Each row gives one of 11 nickel-doped crystals. The columns hold the change in volume per atom and distance to the site's neighbours, as calculated with PET-OMat-S in UPET 0.3.1.

```
crystal	crystal structure	defect	change in volume (%)	mean distance to neighbours (Å)
MgZnO2	R3m	Ni-doped, cell of 32 atoms	-0.17	1.995
RuB2	Pmmn	Ni-doped, cell of 24 atoms	-1.13	2.159
AlFeCo2	Heusler	Ni-doped, cell of 32 atoms	-0.30	2.479
ZnGa2O4	spinel	Ni-doped, cell of 28 atoms	-0.11	2.000
GaInO3	P6_3/mmc	Ni-doped, cell of 40 atoms	0.38	2.028
Zn11Ir2	I-43m	Ni-doped, cell of 26 atoms	-1.56	2.633
Zn2Al5	C2/m	Ni-doped, cell of 35 atoms	-1.70	2.755
Al2CuPt	P4mm	Ni-doped, cell of 32 atoms	-1.04	2.670
Cu2O	Pn-3m	Ni-doped, cell of 24 atoms	-0.40	1.910
Mn3PdTe4	C2/m	Ni-doped, cell of 32 atoms	-1.38	2.792
CuBiTeO	P4/nmm	Ni-doped, cell of 32 atoms	-0.42	2.720
```

The distance to the site's neighbours ranges from 1.910 Å for Ni-doped Cu2O to 2.792 Å for Ni-doped Mn3PdTe4. In this table, the change in volume per atom tends to be smaller where the distance to the site's neighbours is larger. Compare Ni-doped GaInO3 with Ni-doped Cu2O. The distance to the site's neighbours of Ni-doped GaInO3 is larger, at 2.028 Å versus 1.910 Å. Its change in volume per atom, at 0.38 % versus −0.40 %, is larger all the same. Ni-doped Zn2Al5 and Ni-doped CuBiTeO have nearly the same distance to the site's neighbours, at 2.755 Å and 2.720 Å. Their change in volume per atom differs clearly, at −1.70 % and −0.42 %.